**Overview of the calculated volume per atom and elastic constant C33 of crystals that contain gold**

For 6 crystals that contain gold, the volume per atom and elastic constant C33 were calculated with WC using SIESTA, and the results are given in the table.

| crystal | structure | volume per atom (Å³) | C33 (GPa) |
|---|---|---|---|
| Cs2AuBiBr6 | P4/mmm | 36.286 | 43.4 |
| CuAuI2 | P3m1 | 30.442 | 66.6 |
| BaAu2Se2 | I4/mmm | 24.051 | 95.7 |
| NaAuCl2 | P4/mmm | 20.819 | 83.2 |
| Zn3Au | P-6m2 | 14.791 | 228.5 |
| Y2AuO4 | I4/mmm | 13.412 | 204.5 |

The largest volume per atom in the table is found for Cs2AuBiBr6 (36.286 Å³), and the smallest volume per atom for Y2AuO4 (13.412 Å³). In most cases, the volume per atom is smaller where the elastic constant C33 is higher. The tendency does not hold for BaAu2Se2 and NaAuCl2. With an elastic constant C33 of 95.7 GPa, BaAu2Se2 exceeds NaAuCl2 (83.2 GPa), but its volume per atom, 24.051 Å³, is larger than that of NaAuCl2, 20.819 Å³.